## Table of ionisation energy and band gap for films with (100) faces

With GPAW 26.7.0, the ionisation energy and band gap were computed at the WC level for 17 films with (100) faces, which are collected in the following table. The crystal structures used here had been relaxed beforehand with PBE.

| crystal | crystal structure | film | ionisation energy (eV) | band gap (eV) |
|---|---|---|---|---|
| InTe(100) | I4/mcm | 12.9 Å | 5.0 | 0.32 |
| Si2GeC(100) | Pmn2_1 | 6.9 Å | 4.8 | 0.35 |
| AlGa2P2N(100) | Imm2 | 7.3 Å | 5.2 | 0.42 |
| SiSnSeO3(100) | – | 9 Å, Se at the surface | 5.0 | 0.46 |
| AlGa2Sb2As(100) | Imm2 | 8.6 Å | 4.6 | 0.52 |
| SiGe4(100) | C2/m | 17.4 Å, H-capped | 4.3 | 0.55 |
| Ga3SbAsP(100) | Imm2 | 8.2 Å | 4.7 | 0.61 |
| Al3AsP2(100) | Imm2 | 11.8 Å | 5.6 | 1.11 |
| Ga3In2P5(100) | Imm2 | 8.0 Å | 5.3 | 1.41 |
| Ga4InAs5(100) | Imm2 | 4.1 Å | 5.3 | 1.50 |
| SnSiO4(100) | – | 9 Å, O at the surface | 7.2 | 1.66 |
| KNaSe(100) | Pnma | 8.1 Å | 3.4 | 1.77 |
| Li3PSe2S2(100) | P-42_1m | 15.4 Å | 5.9 | 1.80 |
| TiO2(100) | rutile | 9.3 Å | 7.7 | 2.29 |
| HfTiO4(100) | P2_1 | 14.8 Å | 7.3 | 2.34 |
| AlGaO3(100) | C2/m | 11.8 Å | 7.0 | 2.85 |
| BiF3(100) | Pnma | 9.8 Å | 7.3 | 4.28 |

In general, a higher ionisation energy goes with a larger band gap in this table, although the relation does not hold for every pair. Against this tendency, the band gap of AlGa2P2N(100) (0.42 eV) is smaller than that of KNaSe(100) (1.77 eV), even though the ionisation energy of AlGa2P2N(100) (5.2 eV) is higher than that of KNaSe(100) (3.4 eV). Likewise, a higher ionisation energy is obtained for InTe(100) than for SiGe4(100) (5.0 eV against 4.3 eV), while the band gap of InTe(100), at 0.32 eV, is smaller than the 0.55 eV computed for SiGe4(100). A similar ionisation energy does not imply a similar band gap, as seen for SnSiO4(100) (7.2 eV, 1.66 eV) and BiF3(100) (7.3 eV, 4.28 eV).